# Crystals of space group P-3m1: density of states near the Fermi level and c-axis Drude plasma energy

We calculated the density of states near the Fermi level and c-axis Drude plasma energy of 9 crystals of space group P-3m1 with PBEsol, using GPAW 26.7.0. The results are collected in the table.

| crystal | DOS within 0.2 eV of the Fermi level (states/eV per atom) | c-axis Drude plasma energy (eV) |
|---|---|---|
| TaMoC2 | 0.567 | 4.810 |
| ZrTi2C3 | 0.152 | 3.602 |
| Ga2PbH2 | 0.137 | 2.087 |
| HfTa2C3 | 0.275 | 6.069 |
| TaNbN2 | 0.273 | 4.177 |
| TiTa2C3 | 0.314 | 6.770 |
| Ta2MoC3 | 0.408 | 6.333 |
| ZrTa2C3 | 0.287 | 6.319 |
| TaMo2 | 0.506 | 7.905 |

At the top of the range for c-axis Drude plasma energy was TaMo2 with 7.905 eV. At the bottom was Ga2PbH2 with 2.087 eV. Crystals with a higher c-axis Drude plasma energy mostly had a higher density of states near the Fermi level as well, though not in every case.

An exception to this was found in TiTa2C3 compared with TaMoC2: 6.770 eV against 4.810 eV for the c-axis Drude plasma energy, which is higher for TiTa2C3, but 0.314 states/eV per atom against 0.567 states/eV per atom for the density of states near the Fermi level, which is lower for TiTa2C3. In the series TiTa2C3 6.770 eV, ZrTa2C3 6.319 eV, HfTa2C3 6.069 eV, where one element moved down its group, the c-axis Drude plasma energy decreased at every step.